Calculated values of electron affinity and band gap are given below for 9 films that contain titanium. All calculations were performed with LDA+U in SIESTA. The calculations were performed on structures relaxed in advance with PBEsol.

| crystal | crystal structure | film | electron affinity (eV) | band gap (eV) |
|---|---|---|---|---|
| TiSiO4(100) | Cmmm | 9.4 Å | 6.9 | 0.98 |
| TiGeO4(100) | Pmn2_1 | 4.4 Å | 5.3 | 1.34 |
| HfTiO4(110) | Pmc2_1 | 10.7 Å | 4.1 | 3.43 |
| ZrTiO4(100) | Pmma | 7.8 Å | 4.1 | 2.79 |
| TiO2(110) | I4_1/amd | 4.0 Å | 3.8 | 2.27 |
| MgTiO3(11-20) | R-3 | 10.1 Å | 3.8 | 3.19 |
| MgTi2O5(001) | Cmcm | 10.0 Å | 3.6 | 2.59 |
| Sr2HfTiO6(100) | I4/m | 11.2 Å | 3.0 | 3.27 |
| Sr2ZrTiO6(100) | I4/m | 5.6 Å | 1.4 | 3.94 |

Where the band gap is larger, the electron affinity is usually smaller. Not all crystals follow this pattern. For HfTiO4(110), the band gap is 3.43 eV and thus larger than the 2.59 eV of MgTi2O5(001), while the electron affinity of HfTiO4(110) (4.1 eV) is larger than that of MgTi2O5(001) (3.6 eV).